Crystals of three elements and their degree of spin polarisation near the Fermi level, maximum atomic spin moment and Fermi velocity

For 7 crystals of three elements we ran r2SCAN calculations in VASP 6.6.1. The table shows the resulting degree of spin polarisation near the Fermi level, maximum atomic spin moment and Fermi velocity. All structures used here were first relaxed with PBEsol.

```
crystal          degree of spin polarisation (%)  max. spin moment of an atom (μB)  mean Fermi velocity (×10⁵ m/s)
CrCdSe2 (R3m)                             100.00                               3.7                           3.155
Fe2CoPt (Cmmm)                             67.73                               3.0                           3.313
FeCoPt (P3m1)                              64.65                               3.0                           3.322
CoNiCu (I4mm)                              56.98                               1.9                           3.764
VFeC (P3m1)                                26.31                               1.8                           2.753
AlCu2Mo (F-43m)                             9.91                               1.7                           4.116
MnFeCo (P3m1)                               0.11                               2.5                           2.600
```

The degree of spin polarisation near the Fermi level ranges from 0.11 % for MnFeCo up to 100.00 % for CrCdSe2. On the whole, a higher degree of spin polarisation near the Fermi level goes with a larger maximum atomic spin moment in this table. Expect some exceptions. Not every pair follows this. For VFeC the degree of spin polarisation near the Fermi level is 26.31 % and the maximum atomic spin moment is 1.8 μB. For MnFeCo they are 0.11 % and 2.5 μB. So the higher degree of spin polarisation near the Fermi level here comes with the smaller maximum atomic spin moment.